**Gap between filled and empty levels and maximum shift of a host atom of point defects in crystals that contain zinc from calculation**

In a series of VASP 6.6.1 calculations with PBEsol, the gap between filled and empty levels and maximum shift of a host atom were determined for 7 point defects in crystals that contain zinc, and the table summarizes the outcome.

```
crystal     crystal structure                                      defect  gap between filled and empty levels (eV)  max. shift of a host atom (Å)
Zn3CdS4                  P3m1   S vacancy (site 1 of 4), cell of 31 atoms                                       1.4                          0.653
Zn3Cd3SeS5               P3m1   S vacancy (site 3 of 5), cell of 35 atoms                                       1.2                          0.770
ZnSiAs2                 I-42d         As-on-Zn antisite, cell of 32 atoms                                       0.0                          0.148
Na2Zn2O3               P2_1/c                Zn vacancy, cell of 27 atoms                                       0.0                          0.548
MgZnW2O8                   P2           Mg interstitial, cell of 25 atoms                                       0.1                          0.281
HgZnTe2                   R3m         Te-on-Zn antisite, cell of 28 atoms                                       0.3                          0.416
Zn2CdHgS4                P3m1  S vacancy (next to 4 Zn), cell of 31 atoms                                       1.0                          0.643
```

Of all the crystals listed, the S vacancy in Zn3Cd3SeS5 shows the largest maximum shift of a host atom (0.770 Å) and the As-on-Zn antisite in ZnSiAs2 the smallest (0.148 Å). The maximum shift of a host atom and the gap between filled and empty levels broadly rise together: crystals whose maximum shift of a host atom is larger usually also have a larger gap between filled and empty levels.

Not all crystals follow the trend, as the Zn vacancy in Na2Zn2O3 and the Mg interstitial in MgZnW2O8 show. The maximum shift of a host atom is larger for the Zn vacancy in Na2Zn2O3 (0.548 Å versus 0.281 Å), but the gap between filled and empty levels of the Zn vacancy in Na2Zn2O3, 0.0 eV, is smaller than that of the Mg interstitial in MgZnW2O8, 0.1 eV. Averaged over the 3 crystals that contain sulfur, the maximum shift of a host atom comes to 0.689 Å, compared with 0.348 Å for the others.